**Calculated mean nearest-neighbour distance and density of crystals of space group P-3m1**

Below are mean nearest-neighbour distance and density for 10 crystals of space group P-3m1. These are calculated values, obtained with PW91 in Quantum ESPRESSO. The mean atomic mass is not a calculated result. It follows from the formula.

| crystal | mean nearest-neighbour distance (Å) | mean atomic mass (u) | density (g/cm³) |
|---|---|---|---|
| TiNb2N3 | 2.170 | 46 | 7.34 |
| NbMoN2 | 2.198 | 54 | 8.60 |
| Lu2O3 | 2.200 | 80 | 10.63 |
| HfNb2N3 | 2.227 | 68 | 10.12 |
| ZrNb2N3 | 2.230 | 53 | 7.88 |
| Y2O3 | 2.277 | 45 | 5.48 |
| La2O3 | 2.445 | 65 | 6.50 |
| Al2Ru3Si | 2.552 | 64 | 8.11 |
| SrAl2Si2 | 2.663 | 40 | 2.89 |
| RuOs | 2.678 | 146 | 17.18 |

No clear link between the mean nearest-neighbour distance and the density is seen here. SrAl2Si2 and RuOs are close in mean nearest-neighbour distance (2.663 Å, 2.678 Å) but not in density (2.89 g/cm³, 17.18 g/cm³).

PW91 usually gives volumes slightly larger than measured, and so densities slightly too low.